Calculated maximum zone-centre phonon frequency without LO shift, longitudinal speed of sound and estimated Vickers hardness of crystals that contain antimony

We report calculated maximum zone-centre phonon frequency without LO shift, longitudinal speed of sound and estimated Vickers hardness for 10 crystals that contain antimony. Calculations used SevenNet-l3i5+D3(BJ) in SevenNet 0.13.0.

| crystal | max. phonon at Γ, no LO shift (cm⁻¹) | longitudinal speed of sound (km/s) | estimated Vickers hardness (GPa) |
|---|---|---|---|
| GaInSb2 (P3m1) | 191.1 | 3.21 | 2 |
| Ga2InSb3 (P6_3mc) | 192.9 | 3.19 | 2 |
| Ga3In2SbAs4 (R3m) | 236.3 | 3.96 | 3 |
| Al2GaIn3Sb6 (Cm) | 286.7 | 3.48 | 2 |
| Ga4SbAs2P (Amm2) | 328.9 | 4.47 | 4 |
| Ga5SbAs2P2 (Imm2) | 337.3 | 4.63 | 4 |
| Al4SbAs3 (Cm) | 350.9 | 5.03 | 4 |
| Al4SbAs3 (P3m1) | 367.6 | 5.06 | 4 |
| Al4SbAs2P (Amm2) | 383.3 | 5.31 | 4 |
| Al5SbAs2P2 (Imm2) | 414.4 | 5.77 | 5 |

- A higher longitudinal speed of sound is mostly accompanied by a higher maximum zone-centre phonon frequency without LO shift.
- Compared with Ga2InSb3, GaInSb2 has a higher longitudinal speed of sound (3.21 km/s against 3.19 km/s), while its maximum zone-centre phonon frequency without LO shift is lower (191.1 cm⁻¹ against 192.9 cm⁻¹).
- For the subset of 7 crystals that contain arsenic, the mean longitudinal speed of sound is 4.89 km/s. For the remaining crystals it is 3.29 km/s.
- Among the listed crystals, longitudinal speed of sound is highest for Al5SbAs2P2 (5.77 km/s) and lowest for Ga2InSb3 (3.19 km/s).